# Results for point defects in crystals that contain hafnium: outward shift of the neighbours and density of states near the Fermi level

My calculations with r2SCAN+D3(BJ) in the unnamed plane-wave code gave the outward shift of the neighbours and density of states near the Fermi level of the 17 point defects in crystals that contain hafnium shown in the table.

| crystal | crystal structure | defect | mean outward shift of neighbours (Å) | DOS within 0.4 eV of the Fermi level (states/eV per atom) |
|---|---|---|---|---|
| Hf2TeSe2S | Pm | S-on-Te antisite, cell of 24 atoms | -0.06 | 0.03 |
| ZrHfTe2S2 | P3m1 | Hf-on-Zr antisite, cell of 24 atoms | -0.03 | 0.12 |
| ZrHfTe2Se2 | P3m1 | Zr-on-Hf antisite, cell of 24 atoms | 0.02 | 0.14 |
| Hf4TiSe8S2 | P3m1 | Se vacancy (site 3 of 8), cell of 44 atoms | 0.30 | 0.21 |
| Hf5Te3Se7 | P3m1 | Se vacancy (site 7 of 7), cell of 59 atoms | 0.00 | 0.22 |
| Hf3CN2 | I4/mmm | N-on-C antisite, cell of 30 atoms | 0.01 | 0.23 |
| ZrHf2Nb2S10 | Cm | Hf-on-Nb antisite (site 1 of 2), cell of 30 atoms | 0.03 | 0.23 |
| CaMgHf2P4 | P4/mmm | Mg-on-Hf antisite, cell of 64 atoms | 0.07 | 0.25 |
| Hf2TaSnS8 | P3m1 | S vacancy (site 7 of 8), cell of 47 atoms | 0.00 | 0.28 |
| Hf3TaSe6S2 | P2/m | Se-on-S antisite, cell of 36 atoms | 0.03 | 0.29 |
| Hf2Te3S | C2/m | Hf-on-Te antisite (site 2 of 3), cell of 36 atoms | 0.03 | 0.32 |
| HfNb2SnS8 | P3m1 | S vacancy (site 8 of 8), cell of 47 atoms | -0.05 | 0.33 |
| HfTaTeSe3 | Pm | Se vacancy (site 5 of 6), cell of 23 atoms | 0.37 | 0.35 |
| Zr2HfNbTe8 | C2/m | Te vacancy (site 2 of 4), cell of 23 atoms | 0.41 | 0.39 |
| Hf3SnSe8 | P-3m1 | Hf vacancy, cell of 35 atoms | 0.00 | 0.41 |
| HfPtTe2Se2 | P3m1 | Pt vacancy, cell of 23 atoms | -0.18 | 0.43 |
| Hf2Pd | antifluorite | Pd vacancy, cell of 23 atoms | -0.11 | 1.18 |

I also checked whether the outward shift of the neighbours depends on the density of states near the Fermi level, but the values in the table show no clear link. At the top of the range for outward shift of the neighbours is the Te vacancy in Zr2HfNbTe8 with 0.41 Å, and at the bottom is the Pt vacancy in HfPtTe2Se2 with -0.18 Å.